### Computed band gap and effective hole mass for crystals that contain oxygen

The following table gives the band gap and effective hole mass of 9 crystals that contain oxygen, as calculated with mBJ in VASP 6.6.1. Structural relaxation had been carried out separately, with PBEsol, prior to these calculations. Calculations of this kind did not establish whether all of these crystals could be made, and some of them existed only on paper.

```
crystal     structure  band gap (eV)  hole mass (mₑ)
K2ZnS2O6         R-3m            7.0           8.359
Li6AsPO8          P23            6.9           2.323
Mg2Al3GaO8         Cm            5.5           1.792
SrHf2PbO6      P4/nbm            4.3           1.335
Hf2ZnHgO6         R32            3.4           1.849
ZrSiO4           Cmmm            2.7           2.031
TaRhO4         I4_1md            2.2           1.842
CeO2         fluorite            2.1           1.615
Lu8Te3SO8      P4/mmm            1.5           0.467
```

Crystals with a larger band gap generally also had a larger effective hole mass. A comparison of Mg2Al3GaO8 and ZrSiO4 gave a contrary result: Mg2Al3GaO8 had a larger band gap (5.5 eV, against 2.7 eV for ZrSiO4), but its effective hole mass was smaller (1.792 mₑ, against 2.031 mₑ).

The largest effective hole mass in the table was found for K2ZnS2O6 (8.359 mₑ), the smallest for Lu8Te3SO8 (0.467 mₑ). A similar band gap did not imply a similar effective hole mass: K2ZnS2O6 and Li6AsPO8, with 7.0 eV and 6.9 eV, had an effective hole mass of 8.359 mₑ and 2.323 mₑ respectively.